# Table of crystals of space group P3m1 with their computed elastic constant C11, elastic constant C33, elastic constant C12 and formation energy

Let's start with the table. It holds the elastic constant C11, elastic constant C33, elastic constant C12 and formation energy of 12 crystals of space group P3m1, all computed with PET-MAD-S 1.6+D3(BJ) in UPET 0.3.1.

```
crystal     C11 (GPa)  C33 (GPa)  C12 (GPa)  formation energy (eV/atom)
Ga8Se7S         101.8      43.05      27.66                       -0.70
Al3Ga5S8        121.0      39.00      38.74                       -0.94
GaInS2           95.5      45.35      32.64                       -0.77
HfSn3SeS7       128.5      31.88      39.86                       -0.88
TiSnS4          137.1      43.93      35.60                       -1.07
Ge2SeS3         137.0      36.37      55.56                       -0.32
GaIn3Se4         73.0      43.76      22.83                       -0.66
ZnPbSe2          55.2      55.57      27.29                       -0.58
CuBiSbCl         59.8      57.37      23.86                       -0.22
Ga4Se3S         105.1      45.90      29.18                       -0.72
Bi5SbTe6         60.4      33.95      19.49                       -0.22
GaIn3TeSe3       69.1      38.72      21.38                       -0.61
```

TiSnS4 and Ge2SeS3 have nearly the same elastic constant C11, 137.1 GPa and 137.0 GPa, but their formation energy differs clearly: -1.07 eV/atom against -0.32 eV/atom. In general, a higher elastic constant C11 comes with a lower formation energy in this table, with some exceptions. Ge2SeS3 and GaInS2 go against the trend. Ge2SeS3 has the higher elastic constant C11 of the two (137.0 GPa versus 95.5 GPa), but its formation energy of -0.32 eV/atom is higher than the -0.77 eV/atom we get for GaInS2. The 7 crystals that contain sulfur have a mean formation energy of -0.77 eV/atom. For the rest, the mean is -0.46 eV/atom.